# Calculated values of density and volume per atom for crystals that contain silicon

The table collects the calculated density and volume per atom of 10 crystals that contain silicon, obtained with PBE as implemented in GPAW 26.7.0. The column of mean atomic masses is given by the formula of each crystal rather than by the calculations.

| crystal | mean atomic mass (u) | density (g/cm³) | volume per atom (Å³) |
|---|---|---|---|
| FeNiSi2 (P2_1) | 43 | 6.3 | 11.2 |
| TaSi2C3 (P3m1) | 46 | 6.4 | 11.8 |
| Ga2Fe9Si (I4/mmm) | 56 | 7.9 | 11.8 |
| LiCu3Si2 (P-3m1) | 42 | 4.8 | 14.7 |
| Ta3Ir4MoSi4 (Pm) | 127 | 14.2 | 14.8 |
| HfSi3Ge2C2 (P3m1) | 54 | 6.0 | 15.0 |
| Si16GeC3 (P1) | 28 | 2.7 | 17.0 |
| Si2Ge (C2/m) | 43 | 3.3 | 21.5 |
| SiGe5 (I-4m2) | 65 | 4.6 | 23.3 |
| Si3Ge4Sn (R3m) | 62 | 4.3 | 23.9 |

The volume per atom is largest for Si3Ge4Sn (23.9 Å³) and smallest for FeNiSi2 (11.2 Å³). An inverse relation between volume per atom and density is seen: the crystals with a larger volume per atom mostly show a lower density. The tendency does not hold for Ta3Ir4MoSi4 and FeNiSi2. With a volume per atom of 14.8 Å³, Ta3Ir4MoSi4 exceeds FeNiSi2 (11.2 Å³), but its density, 14.2 g/cm³, is higher than that of FeNiSi2, 6.3 g/cm³. Despite more room per atom, Ta3Ir4MoSi4 is the denser of the two. The reason is the mean atomic mass, which is 127 u for Ta3Ir4MoSi4 and only 43 u for FeNiSi2. Despite almost equal volumes per atom, 14.7 Å³ for LiCu3Si2 and 14.8 Å³ for Ta3Ir4MoSi4, the two differ markedly in density: 4.8 g/cm³ against 14.2 g/cm³. For the remaining crystals the mean volume per atom is 12.9 Å³, whereas for the 5 crystals that contain germanium it is 20.1 Å³.